Films with (100) faces: mean nearest-neighbour distance, ionisation energy and band gap

Mean nearest-neighbour distance, ionisation energy and band gap were calculated for 10 films with (100) faces with PBEsol in the unnamed plane-wave code and are collected below.

```json
[
  {"crystal": "NbGaO4(100)", "crystal structure": "I-4m2", "film": "3.8 Å", "mean nearest-neighbour distance (Å)": 1.881, "ionisation energy (eV)": 7.91, "band gap (eV)": 3.932},
  {"crystal": "Li3PS4(100)", "crystal structure": "I-42m", "film": "13.9 Å", "mean nearest-neighbour distance (Å)": 2.165, "ionisation energy (eV)": 5.72, "band gap (eV)": 2.089},
  {"crystal": "Li3SbO4(100)", "crystal structure": "I4/mmm", "film": "6.2 Å", "mean nearest-neighbour distance (Å)": 1.983, "ionisation energy (eV)": 5.71, "band gap (eV)": 1.551},
  {"crystal": "Mg2Zn2HgSe5(100)", "crystal structure": "I-4m2", "film": "6.2 Å", "mean nearest-neighbour distance (Å)": 2.472, "ionisation energy (eV)": 5.39, "band gap (eV)": 1.411},
  {"crystal": "Na3VO4(100)", "crystal structure": "I-42m", "film": "10.0 Å", "mean nearest-neighbour distance (Å)": 1.904, "ionisation energy (eV)": 5.33, "band gap (eV)": 2.801},
  {"crystal": "CdCu2SiTe4(100)", "crystal structure": "I-42m", "film": "15.2 Å", "mean nearest-neighbour distance (Å)": 2.534, "ionisation energy (eV)": 5.23, "band gap (eV)": 0.620},
  {"crystal": "Pb3Te2S(100)", "crystal structure": "I4/mmm", "film": "4.5 Å", "mean nearest-neighbour distance (Å)": 2.899, "ionisation energy (eV)": 4.76, "band gap (eV)": 1.095},
  {"crystal": "Al3Ga2Sb5(100)", "crystal structure": "C2", "film": "14.6 Å", "mean nearest-neighbour distance (Å)": 2.666, "ionisation energy (eV)": 4.57, "band gap (eV)": 0.382},
  {"crystal": "SrO2(100)", "crystal structure": "Cmcm", "film": "5.2 Å", "mean nearest-neighbour distance (Å)": 1.805, "ionisation energy (eV)": 3.97, "band gap (eV)": 2.499},
  {"crystal": "CsRbO2(100)", "crystal structure": "Imm2", "film": "4.2 Å", "mean nearest-neighbour distance (Å)": 2.077, "ionisation energy (eV)": 1.97, "band gap (eV)": 1.071}
]
```

The largest band gap belongs to NbGaO4(100) (3.932 eV) and the smallest to Al3Ga2Sb5(100) (0.382 eV). In most rows a larger mean nearest-neighbour distance goes with a smaller band gap. Mg2Zn2HgSe5(100) vs CsRbO2(100): the mean nearest-neighbour distance of Mg2Zn2HgSe5(100) is larger (2.472 Å vs 2.077 Å), its band gap larger (1.411 eV vs 1.071 eV). Contrary to the trend. Pb3Te2S(100) against CdCu2SiTe4(100) is a further case. The mean nearest-neighbour distance of Pb3Te2S(100) is larger (2.899 Å against 2.534 Å), while its band gap, at 1.095 eV, is larger than the 0.620 eV found for CdCu2SiTe4(100).